### Mean nearest-neighbour distance and lattice parameter b in crystals of space group Pm that contain phosphorus

Calculations with PBEsol in SIESTA 5.4.2 provide the mean nearest-neighbour distance and lattice parameter b of the 10 crystals of space group Pm that contain phosphorus compiled below.

```
crystal      mean nearest-neighbour distance (Å)  b (Å)
Al2B2PN3                                    1.74   2.82
Al2B2P3N                                    1.89   3.32
Al3P2N                                      2.10   3.62
Al2InP2N                                    2.16   3.73
AlIn2P2N                                    2.24   3.83
GaAlP2                                      2.37   3.88
AlGaIn2P4                                   2.41   4.00
Ga2In2AsP3                                  2.45   4.06
In6SbAsP4                                   2.60   4.28
GaIn5SbAs4P                                 2.60   4.30
```

Crystals with a larger mean nearest-neighbour distance tend to have a larger lattice parameter b.